This table covers 13 crystals of space group Imm2. Listed are density, effective electron mass and mean nearest-neighbour distance, calculated at the PBE level with VASP.

| crystal | density (g/cm³) | electron mass (mₑ) | mean nearest-neighbour distance (Å) |
|---|---|---|---|
| Hf3Ge3N8 | 8.39 | 0.21 | 1.9825 |
| LuAlGaN3 | 8.11 | 0.19 | 2.0962 |
| LuScTa2O8 | 7.82 | 1.00 | 2.0043 |
| Hf3Ti3N8 | 7.69 | 0.40 | 2.0023 |
| ScAlBi2O6 | 7.41 | 0.67 | 2.0547 |
| MgPb2SeS2 | 6.38 | 0.24 | 2.7802 |
| BaZrAl2O6 | 5.57 | 1.55 | 2.0091 |
| Zn3Cd4Se7 | 5.26 | 0.07 | 2.5621 |
| MgZn2Hg2S5 | 5.12 | 0.13 | 2.4188 |
| Zn5TeSeS3 | 4.63 | 0.12 | 2.4199 |
| Al4GaIn2As7 | 4.39 | 0.05 | 2.5069 |
| CsRbSnBrCl5 | 3.23 | 0.58 | 2.7837 |
| Mg3TeSeS | 3.10 | 0.22 | 2.5836 |

Of all entries, Hf3Ge3N8 shows the highest density and Mg3TeSeS the lowest: 8.39 g/cm³ against 3.10 g/cm³. In most pairs of crystals, the one with the higher density has the smaller mean nearest-neighbour distance. Compare MgPb2SeS2 and Zn5TeSeS3: MgPb2SeS2 has the higher density (6.38 g/cm³, 4.63 g/cm³), yet its mean nearest-neighbour distance of 2.7802 Å is larger than that of Zn5TeSeS3, 2.4199 Å. Another exception: LuAlGaN3 has a higher density than Hf3Ti3N8 (8.11 g/cm³ versus 7.69 g/cm³), while its mean nearest-neighbour distance is larger (2.0962 Å versus 2.0023 Å).